Crystals that contain bismuth: band gaps

For 7 crystals that contain bismuth we calculated the band gaps with LDA in SIESTA 5.4.2, and the table collects those values. One thing to keep in mind: the structures were relaxed beforehand with a different method, PBEsol. Keep in mind that the mean atomic mass comes from the formula, not from the calculations.

\begin{tabular}{lrr}
\hline
crystal & band gap (eV) & mean atomic mass (u) \\
\hline
NbBiO4 (Pmn2\_1) & 2.1 & 61.0 \\
Mg6BiAs3 (Cm) & 0.3 & 58.0 \\
TaBiO4 (I4\_1/amd) & 2.7 & 75.7 \\
InNi2AuBi (P3m1) & 0.0 & 127.6 \\
PtBi2 (Pa-3) & 0.0 & 204.3 \\
BiS2 (C2/m) & 0.8 & 91.0 \\
BaSrHgBi2 (P3m1) & 0.0 & 168.7 \\
\hline
\end{tabular}

If you sort by band gap, the mean atomic mass mostly goes down, so a larger band gap tends to come with a lower mean atomic mass. If you compare TaBiO4 with Mg6BiAs3, it goes against the trend. TaBiO4 has the larger band gap (2.7 eV against 0.3 eV), and still its mean atomic mass (75.7 u) is higher than that of Mg6BiAs3 (58.0 u).